Using VASP with PBE, we computed the volume per atom and band gap of 12 crystals of space group P31m. The table summarizes the results. Mean atomic masses come from the chemical formulas, not from the calculations.

```
crystal      volume per atom (Å³)  band gap (eV)  mean atomic mass (u)
Si5GeC6                    10.769            2.4                    24
Al2GaB3P3N3                11.758            1.0                    24
TaSi5C6                    11.092            0.0                    33
Zn3Si2GeN6                 11.159            0.0                    34
HfV2Si3C6                  11.708            0.0                    36
Hf2TaSi9C12                11.701            0.0                    39
HfTa2Si9C12                11.581            0.0                    39
Al2GaIn3N6                 13.468            0.7                    46
Hf2TiSi3C6                 12.746            1.1                    47
Nb5SiC6                    12.739            0.0                    47
AlIn5P6                    25.373            0.9                    66
FeCo3Ni3Pd5                13.067            0.0                    78
```

On the whole, entries whose mean atomic mass is higher also show a larger volume per atom. Despite a mean atomic mass of 39 u, higher than the 24 u of Al2GaB3P3N3, HfTa2Si9C12 has a volume per atom of 11.581 Å³, which is smaller than the 11.758 Å³ of Al2GaB3P3N3.